# Calculated values of lattice parameter a, Debye temperature, density and bulk modulus for crystals with the fcc structure

The following table collects the calculated lattice parameter a, Debye temperature, density and bulk modulus of 9 crystals with the fcc structure. The calculations were carried out in VASP at the rVV10 level.

```
crystal   a (Å)  elastic Debye temperature (K)  density (g/cm³)  bulk modulus (GPa)
Au       4.2108                         123.12            17.52                 131
Pt       4.0229                         207.21            19.90                 226
Ag       4.1715                         209.32             9.87                  93
Pd       3.9802                         253.66            11.21                 162
Cu       3.6521                         342.71             8.66                 137
Re       3.9513                         397.28            20.05                 350
Al       4.0300                         461.21             2.74                  79
Tc       3.9040                         468.63            10.93                 285
Ni       3.5375                         477.18             8.81                 191
```

The Debye temperature ranges from 123.12 K for Au to 477.18 K for Ni. Crystals with a higher Debye temperature tend to have a smaller lattice parameter a. A counterexample is provided by Al and Pd. The Debye temperature is 461.21 K for Al and 253.66 K for Pd, so that of Al is higher. The lattice parameter a is 4.0300 Å for Al and 3.9802 Å for Pd, so that of Al is larger.